Here are 9 crystals of space group Pbam. The columns show band gap, density and mean nearest-neighbour distance. These are calculated values. The method is PBE, and the program is VASP 6.6.1. The mean atomic mass comes straight from the chemical formula. It is not part of the calculations.

| crystal | band gap (eV) | mean atomic mass (u) | density (g/cm³) | mean nearest-neighbour distance (Å) |
|---|---|---|---|---|
| S | 0.000 | 32.06 | 1.996 | 1.9870 |
| V2O5 | 1.278 | 25.98 | 2.946 | 1.7029 |
| Ca2V2O5 | 0.000 | 29.12 | 4.050 | 2.0290 |
| La2SnS5 | 0.000 | 69.60 | 5.064 | 2.6968 |
| Se | 0.000 | 78.97 | 5.108 | 2.3738 |
| Ba2PbO4 | 1.120 | 77.98 | 7.043 | 2.3669 |
| Mg3Pd5 | 0.000 | 75.63 | 7.933 | 2.6826 |
| Ti3Rh5 | 0.000 | 82.27 | 9.341 | 2.5786 |
| In3Pd5 | 0.000 | 109.57 | 10.534 | 2.7686 |

The density and the mean atomic mass tend to rise together. A higher density usually comes with a higher mean atomic mass. Some crystals may not follow. Not every pair fits. Mg3Pd5 has the higher density, 7.933 g/cm³ compared with 5.108 g/cm³ for Se. Its mean atomic mass, 75.63 u, is lower than the 78.97 u of Se.

The atoms of Se are heavier than those of Mg3Pd5. Still, Se is less dense. Its volume per atom is 25.7 Å³. For Mg3Pd5 it is 15.8 Å³. Density is mean atomic mass divided by volume per atom. So this difference in volume explains the result. The top value of the density belongs to In3Pd5: 10.534 g/cm³. The bottom value belongs to S: 1.996 g/cm³. With PBE, calculated band gaps tend to fall below measured values.